We calculated the band gaps of 11 crystals that contain germanium with r2SCAN+D3(BJ), using the unnamed code. The results are collected in the table. The mean atomic mass was not a result of the calculations. It follows from the formula.

```
crystal	mean atomic mass (u)	band gap (eV)
SiGeO4 (Cmmm)	27.5	4.2
GeO2 (CdI2 type)	34.9	4.0
Ga2SiGeO7 (Cm)	32.0	3.6
GeAsSe (Pnna)	75.5	1.9
Zn2SiGeP4 (I-4)	44.4	1.4
AlGa3GeSb2Te (Cm)	85.0	0.6
Ag2GeTeS2 (Imm2)	80.0	0.4
BeCu2GeTe4 (I-4)	89.9	0.2
GeS2 (rutile)	45.6	0.0
Ag2HgGeSe4 (I-42m)	100.6	0.0
WGe2 (I4/mmm)	109.7	0.0
```

Averaged over the 3 crystals that contain oxygen, the band gap was 3.9 eV. For the remaining crystals the mean was 0.6 eV. As a tendency, a higher mean atomic mass went with a smaller band gap in this table. AlGa3GeSb2Te and GeS2 went against the tendency. The mean atomic mass was higher for AlGa3GeSb2Te (85.0 u) than for GeS2 (45.6 u), while the band gap of AlGa3GeSb2Te (0.6 eV) was larger than that of GeS2 (0.0 eV).